Formation energy, density and mean nearest-neighbour distance for a set of crystals that contain gallium

Using VASP 6.6.1 with PBE, we calculated the formation energy, density and mean nearest-neighbour distance of 14 crystals that contain gallium. Here are the numbers. The mean atomic mass in the table comes straight from the formula, not from the calculations.

```
crystal,structure,formation energy (eV/atom),mean atomic mass (u),density (g/cm³),mean nearest-neighbour distance (Å)
AlGa3Sb2N2,Pmm2,-0.0158,63.5,5.48,2.1770
GaIr2Pb,P-6m2,0.0842,165.3,14.22,2.6402
GaIn3Te4,I422,-0.2487,115.6,5.93,3.0404
Ga5As4N,R3m,-0.1770,66.2,5.15,2.3310
ScGaBN3,P3m1,-0.5971,27.9,4.29,1.7913
Ga2AsP,Pmn2_1,-0.3668,61.3,4.58,2.4068
Ga2InN3,P-3m1,0.1628,49.4,7.56,2.1871
Al2Ga2AsP2N,Pm,-0.3469,43.0,3.76,2.1803
Mn3GaFe3Ge,P4mm,-0.0832,59.3,8.13,2.5636
Ga4BSb3As2,R3m,-0.0429,80.5,5.32,2.4477
GaInP2,R3m,-0.2925,61.6,4.33,2.4336
HfVGa4,Pmmm,-0.1347,84.7,8.48,2.6239
ZnGa2Te4,I-4,-0.3798,102.2,5.37,2.6758
AlGaS3,R3c,-0.7526,38.6,3.54,2.3981
```

The highest formation energy in the table belongs to Ga2InN3 (0.1628 eV/atom), and the lowest to AlGaS3 (-0.7526 eV/atom). Crystals with a higher formation energy tend to have a higher density as well, though not in every case. One exception is AlGa3Sb2N2 compared with HfVGa4: AlGa3Sb2N2 has the higher formation energy of the two (-0.0158 eV/atom against -0.1347 eV/atom), yet its density is lower (5.48 g/cm³ against 8.48 g/cm³). A further exception shows up for Ga4BSb3As2 and GaIn3Te4. With -0.0429 eV/atom against -0.2487 eV/atom, Ga4BSb3As2 has the higher formation energy of the two, while its density (5.32 g/cm³) is lower than that of GaIn3Te4 (5.93 g/cm³).